Films with (110) faces: mean nearest-neighbour distance and surface energy

The table lists the mean nearest-neighbour distance and surface energy of 7 films with (110) faces. All values were calculated with MACE-MPA-0 in MACE.

| crystal | crystal structure | film | mean nearest-neighbour distance (Å) | surface energy (J/m²) |
|---|---|---|---|---|
| TiWSi4(110) | F222 | 6.0 Å | 2.485 | 2.36 |
| CoRuSi2(110) | P4/mmm | 4.1 Å | 2.399 | 1.41 |
| Al3PN2(110) | Cmc2_1 | 15.1 Å | 1.975 | 1.20 |
| Al2Cu(110) | Immm | 4.5 Å | 2.692 | 0.66 |
| La2CuSi(110) | P4/mmm | 5.1 Å | 2.935 | 0.61 |
| InSb(110) | zinc blende | 7.0 Å | 2.833 | 0.40 |
| GePbSe2(110) | P4/mmm | 9.0 Å | 2.867 | 0.17 |

Of all entries, TiWSi4(110) shows the highest surface energy (2.36 J/m²). The lowest surface energy belongs to GePbSe2(110) (0.17 J/m²). The surface energy tends to fall as the mean nearest-neighbour distance rises. Some crystals do not follow this.

TiWSi4(110) and Al3PN2(110) do not fit the tendency. The mean nearest-neighbour distance is 2.485 Å for TiWSi4(110) and 1.975 Å for Al3PN2(110). The surface energy is 2.36 J/m² for TiWSi4(110) and 1.20 J/m² for Al3PN2(110), so the surface energy of TiWSi4(110) is higher. The 3 crystals that contain silicon have a mean surface energy of 1.46 J/m². The others have a mean of 0.61 J/m².